The table below lists the net spin moment per atom and work function of 20 films with (0001) faces, all calculated with r2SCAN in VASP. Before these calculations, all structures were relaxed with PBEsol.

<table>
<tr><th>crystal</th><th>crystal structure</th><th>film</th><th>net moment per atom (μB)</th><th>work function (eV)</th></tr>
<tr><td>Co(0001)</td><td>P6_3/mmc</td><td>9.9 Å</td><td>1.801</td><td>5.0</td></tr>
<tr><td>Fe2O3(0001)</td><td>R-3c</td><td>8.8 Å</td><td>0.955</td><td>3.3</td></tr>
<tr><td>Mn3Sn(0001)</td><td>P6_3/mmc</td><td>4.2 Å</td><td>2.688</td><td>4.2</td></tr>
<tr><td>Ni2Au(0001)</td><td>–</td><td>12 Å, Au at the surface</td><td>0.429</td><td>5.0</td></tr>
<tr><td>CoNi2(0001)</td><td>CdI2 type</td><td>18.0 Å</td><td>1.084</td><td>4.8</td></tr>
<tr><td>TaCo3(0001)</td><td>–</td><td>10 Å, Co at the surface</td><td>0.557</td><td>4.9</td></tr>
<tr><td>CoNiPt(0001)</td><td>–</td><td>12 Å, Pt at the surface</td><td>0.937</td><td>5.0</td></tr>
<tr><td>Ni3Cu2(0001)</td><td>–</td><td>10 Å, Cu at the surface</td><td>0.366</td><td>5.0</td></tr>
<tr><td>FeRu2(0001)</td><td>–</td><td>13 Å, Fe at the surface</td><td>0.958</td><td>4.6</td></tr>
<tr><td>VSi2(0001)</td><td>P6_422</td><td>6.3 Å</td><td>0.361</td><td>4.2</td></tr>
<tr><td>TiCoO3(0001)</td><td>R-3</td><td>4.6 Å</td><td>0.600</td><td>5.5</td></tr>
<tr><td>VAlO3(0001)</td><td>R-3</td><td>13.6 Å</td><td>0.400</td><td>3.5</td></tr>
<tr><td>Fe3Ni2(0001)</td><td>R-3m</td><td>4.0 Å</td><td>2.046</td><td>4.5</td></tr>
<tr><td>Co2Ni3(0001)</td><td>–</td><td>10 Å, Co at the surface</td><td>1.157</td><td>5.2</td></tr>
<tr><td>Ni(0001)</td><td>hcp</td><td>6.0 Å</td><td>0.802</td><td>4.9</td></tr>
<tr><td>GaFe3(0001)</td><td>P6_3/mmc</td><td>6.2 Å</td><td>1.915</td><td>4.8</td></tr>
<tr><td>Ni3Au2(0001)</td><td>–</td><td>10 Å, Au at the surface</td><td>0.424</td><td>4.9</td></tr>
<tr><td>GaCo3(0001)</td><td>P6_3/mmc</td><td>6.1 Å</td><td>1.253</td><td>4.9</td></tr>
<tr><td>Co2Ni(0001)</td><td>CdI2 type</td><td>6.0 Å</td><td>1.514</td><td>5.2</td></tr>
<tr><td>Ce2O3(0001)</td><td>–</td><td>12 Å, O at the surface</td><td>0.400</td><td>2.5</td></tr>
</table>

For these crystals, knowing the net spin moment per atom tells you little about the work function. Mn3Sn(0001) comes out with the largest net spin moment per atom, at 2.688 μB, while VSi2(0001) has the smallest net spin moment per atom, at 0.361 μB. Fe2O3(0001) and FeRu2(0001) have nearly the same net spin moment per atom (0.955 μB and 0.958 μB), but clearly different work functions (3.3 eV and 4.6 eV).